## Mean nearest-neighbour distance, minimum direct gap and ionisation energy for a set of films with (11-20) faces that contain nitrogen

The table lists the mean nearest-neighbour distance, minimum direct gap and ionisation energy of 11 films with (11-20) faces that contain nitrogen, calculated with PBEsol in the unnamed code.

| crystal | crystal structure | film | mean nearest-neighbour distance (Å) | minimum direct gap (eV) | ionisation energy (eV) |
|---|---|---|---|---|---|
| In5As3N2(11-20) | R3m | 7.9 Å | 2.316 | 0.460 | 4.9 |
| Li2SnN2(11-20) | P-3m1 | 8.1 Å | 2.058 | 0.712 | 4.3 |
| Y2GaInN4(11-20) | R-3m | 8.4 Å | 2.123 | 0.797 | 3.8 |
| MgZn2N2(11-20) | P-3m1 | 6.6 Å | 1.886 | 0.864 | 4.5 |
| Li5NCl2(11-20) | R-3m | 3.6 Å | 2.043 | 1.115 | 3.0 |
| ScGa2InN4(11-20) | P3m1 | 8.4 Å | 1.962 | 1.355 | 4.9 |
| GaIn3AsN3(11-20) | P3m1 | 3.6 Å | 2.044 | 1.434 | 5.4 |
| GaN(11-20) | wurtzite | 8.0 Å | 1.895 | 1.715 | 5.9 |
| MgSiN2(11-20) | P3m1 | 9.3 Å | 1.767 | 1.734 | 4.7 |
| Hf2CN4(11-20) | P-3m1 | 5.3 Å | 1.698 | 1.775 | 4.9 |
| Al2B3SbN6(11-20) | – | 8 Å, Sb at the surface | 1.615 | 2.501 | 5.2 |

A larger mean nearest-neighbour distance tends to go with a smaller minimum direct gap. Exceptions exist. For GaIn3AsN3(11-20), the mean nearest-neighbour distance is 2.044 Å and the minimum direct gap 1.434 eV, for MgZn2N2(11-20) they are 1.886 Å and 0.864 eV, so the mean nearest-neighbour distance of GaIn3AsN3(11-20) is larger while its minimum direct gap is larger.